# Work function and density of states near the Fermi level across films with (010) faces

For 16 films with (010) faces, work function and density of states near the Fermi level were calculated with PBE, using GPAW. The results are tabulated below. Structures were relaxed beforehand with PBEsol.

```
crystal         crystal structure                     film  work function (eV)  DOS within 0.2 eV of the Fermi level (states/eV per atom)
BaSr(010)                    Cmmm                   16.8 Å                 2.6                                                       1.18
ZrTiSi2(010)               Pmn2_1                    6.7 Å                 2.7                                                       0.54
YPt(010)                     Pnma                    6.7 Å                 3.7                                                       0.55
Y2AlSi2Sn(010)               C2/m                    6.2 Å                 3.7                                                       0.51
TiPtSi2(010)                    –  11 Å, Si at the surface                 3.9                                                       0.75
Y2AlRe2Sb(010)               Amm2                    8.4 Å                 4.1                                                       0.59
In3Sn(010)                     Cm                    8.3 Å                 4.1                                                       0.27
CuPtSn2(010)                 Pnnm                   14.1 Å                 4.3                                                       0.50
NiPdSi2(010)               Pmc2_1                   17.5 Å                 4.3                                                       0.41
TaWMo2Si8(010)               Cmm2                   11.8 Å                 4.4                                                       0.39
TiNbSi4(010)                 Amm2                    5.3 Å                 4.5                                                       0.66
CoCuSi2(010)               Pmn2_1                   10.3 Å                 4.6                                                       0.43
Ta3B4(010)                   Immm                    6.5 Å                 4.6                                                       0.51
Co4SiGe3(010)                  Cm                    9.1 Å                 4.7                                                       0.75
Pt2SiGe(010)               P2_1/m                    5.5 Å                 4.7                                                       0.45
WMo(010)                     Cmmm                    8.9 Å                 4.7                                                       0.78
```

BaSr(010) has the highest density of states near the Fermi level, 1.18 states/eV per atom. In3Sn(010) has the lowest, 0.27 states/eV per atom. Sorting by work function gives no recognisable pattern in density of states near the Fermi level. Averaged over the 3 crystals that contain tin, density of states near the Fermi level is 0.43 states/eV per atom. Over the remaining crystals it is 0.61 states/eV per atom.